We calculated distance to the site's neighbours, substitution energy and change in volume per atom for 14 germanium-doped crystals with PBEsol, using VASP 6.6.1, and put the results in the table below.

| crystal | crystal structure | defect | mean distance to neighbours (Å) | substitution energy (eV) | change in volume (%) |
|---|---|---|---|---|---|
| B3AsP2 | Pmm2 | Ge-doped, cell of 24 atoms | 2.272 | 2.490 | 4.682 |
| Si2N2O | Cmc2_1 | Ge-doped, cell of 30 atoms | 1.804 | 2.805 | 1.196 |
| Rb3Sb | P6_3/mmc | Ge-doped, cell of 24 atoms | 3.918 | 2.117 | 0.263 |
| ScInN2 | R-3m | Ge-doped, +1.2% biaxial strain in the (0001) plane, cell of 28 atoms | 2.517 | 5.134 | 2.791 |
| AlGa3In2N6 | Cm | Ge-doped, cell of 36 atoms | 1.907 | 0.263 | −1.063 |
| Sc2AlSi2 | P4/mbm | Ge-doped, cell of 30 atoms | 2.637 | 0.729 | 0.057 |
| La2O3 | P-3m1 | Ge-doped, cell of 30 atoms | 2.946 | 8.088 | 4.905 |
| AlIn3O6 | R3 | Ge-doped, cell of 40 atoms | 1.992 | 1.223 | −0.628 |
| Al4GaP5 | I-4 | Ge-doped, cell of 30 atoms | 2.435 | 2.423 | 1.032 |
| GaAl3N4 | Cm | Ge-doped, cell of 32 atoms | 1.982 | 2.794 | 1.189 |
| SrSi2 | P4_332 | Ge-doped, cell of 24 atoms | 2.445 | −0.074 | 0.583 |
| Al6Ga | R-3m | Ge-doped, cell of 28 atoms | 2.862 | 0.320 | 0.323 |
| CoNi3Si8 | Cmmm | Ge-doped, cell of 24 atoms | 2.556 | 0.678 | 1.145 |
| SrMgCuSb2 | P3m1 | Ge-doped, cell of 30 atoms | 2.585 | 0.980 | −1.174 |

In most cases, a crystal with a larger change in volume per atom also has a higher substitution energy. One exception is Ge-doped SrSi2 against Ge-doped SrMgCuSb2: Ge-doped SrSi2 has the larger change in volume per atom (0.583 % versus −1.174 %), but its substitution energy is lower, −0.074 eV versus 0.980 eV.

Averaged over the 3 crystals that contain oxygen, substitution energy comes to 4.039 eV. For all the others it's 1.623 eV. The range of substitution energy runs from −0.074 eV for Ge-doped SrSi2 up to 8.088 eV for Ge-doped La2O3.